Calculated maximum gap near the Fermi level and outward shift of the neighbours of point defects in crystals that contain sulfur

The table lists 10 point defects in crystals that contain sulfur with their maximum gap near the Fermi level and outward shift of the neighbours. All values come from PBE calculations run in the unnamed code.

| crystal | crystal structure | defect | max. gap near the Fermi level (eV) | mean outward shift of neighbours (Å) |
|---|---|---|---|---|
| Zr2TeSeS2 | – | S vacancy (site 1 of 2), sheet, cell of 35 atoms | 0.451 | 0.46 |
| Ba4Cu2S3O3 | Cm | Ba vacancy (site 4 of 4), cell of 35 atoms | 0.507 | 0.30 |
| Zn4Te2SeS | Cm | Zn-on-S antisite, cell of 32 atoms | 0.689 | 0.19 |
| Sc4SeS5 | – | S vacancy (site 1 of 5), sheet, cell of 29 atoms | 1.064 | 0.11 |
| BaLi2GeS4 | I-42m | Li vacancy, cell of 31 atoms | 2.151 | 0.09 |
| GaCuSeS | Cc | Se vacancy, +0.75% biaxial strain in the (001) plane, cell of 31 atoms | 0.572 | 0.03 |
| Ge2Se3S | C2 | S-on-Se antisite (site 2 of 2), cell of 48 atoms | 1.784 | -0.04 |
| Al2S3 | P6_1 | Al vacancy (5-fold site), cell of 29 atoms | 1.404 | -0.06 |
| Zn4Cd2Te3S3 | Cm | Te vacancy (site 1 of 3), cell of 35 atoms | 1.071 | -0.07 |
| BeS | zinc blende | S vacancy, cell of 53 atoms | 2.107 | -0.10 |

The maximum gap near the Fermi level and the outward shift of the neighbours tend to go opposite ways. A larger maximum gap near the Fermi level usually comes with a smaller outward shift of the neighbours. There can be exceptions. The Li vacancy in BaLi2GeS4 and the Te vacancy in Zn4Cd2Te3S3 break the pattern. The maximum gap near the Fermi level of the Li vacancy in BaLi2GeS4 is larger: 2.151 eV against 1.071 eV. But its outward shift of the neighbours is larger: 0.09 Å against -0.07 Å.

Likewise for the S vacancy in Sc4SeS5 compared with the Se vacancy in GaCuSeS. The larger maximum gap near the Fermi level belongs to the S vacancy in Sc4SeS5, with 1.064 eV against 0.572 eV. Its outward shift of the neighbours should then follow the tendency. Instead it is larger, with 0.11 Å against 0.03 Å for the Se vacancy in GaCuSeS. 3 of the crystals contain tellurium. Their average maximum gap near the Fermi level comes to 0.737 eV. The other crystals average 1.370 eV.